Point defects in crystals that contain oxygen: maximum atomic spin moment and gap between filled and empty levels

The 8 point defects in crystals that contain oxygen in the table come with their maximum atomic spin moment and gap between filled and empty levels. These are HSE06 results from VASP. The crystal structures were relaxed beforehand with r2SCAN.

\begin{tabular}{lrrrr}
\hline
crystal & crystal structure & defect & max. spin moment of an atom (μB) & gap between filled and empty levels (eV) \\
\hline
SrSnO3 & Imma & 2.78\% P & 0.4 & 1.69 \\
YAlO3 & R32 & 25\% Ti & 0.9 & 2.84 \\
NiO & rock salt & 3.7\% Au & 1.7 & 0.00 \\
HfO2 & Pca2\_1 & 12.5\% Y & 0.4 & 0.35 \\
SrTiO3 & cubic perovskite & Sr vacancy, cell of 34 atoms & 0.1 & 0.00 \\
BaZrO3 & cubic perovskite & P-doped, cell of 40 atoms & 0.3 & 1.37 \\
Si2GeSnO8 & Cmm2 & Si vacancy (site 1 of 2), cell of 23 atoms & 0.6 & 0.08 \\
WO3 & P6/mmm & 11.1\% Pt & 0.6 & 0.00 \\
\hline
\end{tabular}

The maximum atomic spin moment does not follow the gap between filled and empty levels in any obvious way. NiO with 3.7% Au has the largest maximum atomic spin moment here (1.7 μB). The Sr vacancy in SrTiO3 has the smallest (0.1 μB).